This memo covers 15 crystals that contain selenium. Their effective hole masses come from PBEsol calculations run in the unnamed plane-wave code and are given in the table that follows. The mean atomic mass is listed for reference only. It is taken from the formula and was not calculated.

```
crystal,mean atomic mass (u),hole mass (mₑ)
Sb4SeS5 (P2_1/m),72.6,1.457
SrAgBiSe3 (P2_1/m),106.9,1.188
GaCu2BiSe4 (I-4),90.2,0.786
Sc2SeO2 (I4/mmm),40.2,0.476
Pb6Te3SeS2 (P31m),147.4,0.435
Cu4SeO (P-43m),58.2,0.418
Mg2Cd2TeSeS2 (Cmm2),68.0,0.344
Mg2Zn3Se5 (R3m),64.0,0.337
Zn6Te2SeS3 (Pmm2),68.6,0.250
MgCd3Se4 (P-43m),84.7,0.242
Zn4Cd8Te4Se3S5 (P1),86.2,0.240
Zn6Te3SeS2 (P-4m2),76.5,0.214
Mg2SnSe3 (Immm),67.4,0.205
Zn6Te5Se (P-4m2),92.4,0.186
Zn4Te3Se (P-43m),90.4,0.183
```

There is no clear connection here between mean atomic mass and effective hole mass. GaCu2BiSe4 and Zn4Te3Se have nearly the same mean atomic mass (90.2 u and 90.4 u), but clearly different effective hole mass: 0.786 mₑ against 0.183 mₑ. The effective hole mass spans a range from 0.183 mₑ for Zn4Te3Se up to 1.457 mₑ for Sb4SeS5.